The following table gives calculated densities of states near the Fermi level for 15 crystals that contain indium. The calculations used PBEsol as implemented in Quantum ESPRESSO 7.5. Before these calculations, the structures had been relaxed using LDA. Mean atomic masses in the table follow from the formulas and are not outputs of the calculations.

| crystal | structure | mean atomic mass (u) | DOS within 0.2 eV of the Fermi level (states/eV per atom) |
|---|---|---|---|
| TiIn2NiO6 | P-6m2 | 43 | 0.15 |
| TiIn2CoO6 | P-6m2 | 43 | 0.31 |
| Sc3Ga3In2 | P-6m2 | 72 | 0.83 |
| InNiCu | P3m1 | 79 | 0.46 |
| InCoCu | P3m1 | 79 | 0.74 |
| Al2In2Sb3P | R3m | 85 | 0.05 |
| Al2In2Sb3As | R3m | 90 | 0.03 |
| InCuPd | P3m1 | 95 | 0.35 |
| GaInSbAs | R3m | 95 | 0.09 |
| InCuAg | P3m1 | 95 | 0.22 |
| In4Ag3 | I4/mmm | 112 | 0.32 |
| InAgAuPd | F-43m | 132 | 0.31 |
| InAuSn2 | P-3m1 | 137 | 0.35 |
| InAuSn | Cm | 144 | 0.33 |
| In2CuAgPt4 | P4/mmm | 148 | 0.24 |

In these crystals, the mean atomic mass and the density of states near the Fermi level do not appear to be related in any clear way. Averaged over the 3 crystals that contain antimony, the density of states near the Fermi level is 0.06 states/eV per atom, compared with 0.38 states/eV per atom for the remaining entries.